On the formation energy, density of states near the Fermi level and mean nearest-neighbour distance of crystals that contain selenium

For 7 crystals that contain selenium, the formation energy, density of states near the Fermi level and mean nearest-neighbour distance were calculated with rVV10 using the unnamed plane-wave code, and the results are gathered in the following table.

<table>
<tr><th>crystal</th><th>structure</th><th>formation energy (eV/atom)</th><th>DOS within 0.2 eV of the Fermi level (states/eV per atom)</th><th>mean nearest-neighbour distance (Å)</th></tr>
<tr><td>NbWSe4</td><td>P-6m2</td><td>-0.62</td><td>0.49</td><td>2.61</td></tr>
<tr><td>TaPtSe2S2</td><td>C2/m</td><td>-0.54</td><td>0.55</td><td>2.51</td></tr>
<tr><td>Pt3Te2Se4</td><td>P3m1</td><td>-0.34</td><td>0.33</td><td>2.63</td></tr>
<tr><td>NbSbSe4</td><td>P-6m2</td><td>-0.32</td><td>0.83</td><td>2.76</td></tr>
<tr><td>CdGeSe3</td><td>R3m</td><td>-0.19</td><td>0.65</td><td>2.74</td></tr>
<tr><td>GeSb2Se4</td><td>R-3m</td><td>-0.04</td><td>0.23</td><td>2.84</td></tr>
<tr><td>Hg2SeS</td><td>Amm2</td><td>0.03</td><td>0.40</td><td>2.72</td></tr>
</table>

- The mean nearest-neighbour distance and the formation energy broadly move together in this set, so that crystals with a larger mean nearest-neighbour distance mostly show a higher formation energy as well.
- The comparison between NbSbSe4 and Hg2SeS does not fit this picture. The mean nearest-neighbour distance of NbSbSe4 is 2.76 Å, larger than the 2.72 Å of Hg2SeS, but the formation energy of NbSbSe4 is lower, at -0.32 eV/atom compared with 0.03 eV/atom.
- Of all the crystals listed, GeSb2Se4 shows the largest mean nearest-neighbour distance (2.84 Å), while the smallest mean nearest-neighbour distance belongs to TaPtSe2S2 (2.51 Å).